## A table of crystals of three elements with their band gaps

The values in the table were not taken from experiment but calculated with PBE in Quantum ESPRESSO 7.5: they gave the band gaps of 10 crystals of three elements. The structures used here had first been relaxed with a different method, PBEsol. The mean atomic mass in the table was not a result of the calculations but followed directly from the formula.

\begin{tabular}{lrr}
\hline
crystal & band gap (eV) & mean atomic mass (u) \\
\hline
Ni2NF (P-4m2) & 0.000 & 37.60 \\
MgCdTe2 (P-4m2) & 1.526 & 97.98 \\
Ga4In3Sb7 (R3m) & 0.000 & 105.41 \\
TaNbO4 (Cmmm) & 0.000 & 56.31 \\
YAlO3 (I4/mcm) & 3.726 & 32.78 \\
HfSiO4 (P2) & 4.825 & 45.10 \\
KCdCl3 (cubic perovskite) & 1.847 & 51.57 \\
GaAlAs2 (R3m) & 0.280 & 61.64 \\
Mg4VN4 (P-43m) & 0.000 & 22.69 \\
Pb3Te2Se (C2/m) & 0.515 & 159.30 \\
\hline
\end{tabular}

Knowing the band gap of a crystal in this set did not tell us much about its mean atomic mass. We split the table into the 3 crystals that contain oxygen and the others. The mean band gap was 2.850 eV for the first group and 0.595 eV for the second. Band gaps from PBE are usually underestimated compared with measurements.